## Distance to the site's neighbours and change in volume per atom in point defects in crystals that contain palladium, calculated values

Listed below are 18 point defects in crystals that contain palladium with their distance to the site's neighbours and change in volume per atom, all calculated in MACE with MACE-MPA-0.

```
crystal,crystal structure,defect,mean distance to neighbours (Å),change in volume (%)
LaPd2Ge2,I4/mmm,"Ba-doped, cell of 25 atoms",3.419,2.061
SrPd5,P6/mmm,25% La,3.382,-0.104
PdTe,NiAs type,"Br-doped, cell of 48 atoms",2.908,-0.105
MgPd3,Cu3Au type,25% Ce,2.885,3.878
In3Pd2,P-3m1,5.56% Pb,2.856,1.008
HfPdSi,Pnma,"Zn-doped, cell of 24 atoms",2.837,-0.183
FePd3,Cu3Au type,25% Mn,2.780,0.871
PdIr5,P-3m1,11.1% Pt,2.760,0.038
CaPd2,cubic Laves,"Cd-doped, cell of 24 atoms",2.751,1.595
HfAlPd,half-Heusler,6.25% Ag,2.736,0.230
LiAl2Pd,Heusler,"Ag-doped, cell of 32 atoms",2.704,1.344
AlPd,CsCl type,"Ge-doped, cell of 32 atoms",2.697,0.505
AlFeCu3Pd3,P-4m2,16.7% Ga,2.665,1.194
Co2Pd,CdI2 type,12.5% Zn,2.633,2.307
Ni3PdSi4,Pm,8.33% Pt,2.615,1.651
Fe3Ni5PdPt3,Pmmm,20% Cu,2.612,0.758
InPd5P,P4/mmm,"Se-doped, cell of 28 atoms",2.533,1.635
Rb2Pd3Se4,Fddd,"Ni-doped, cell of 36 atoms",2.346,-0.796
```

The change in volume per atom ranges from −0.796 % for Ni-doped Rb2Pd3Se4 to 3.878 % for MgPd3 with 25% Ce. No clear link between the change in volume per atom and the distance to the site's neighbours appears in these data.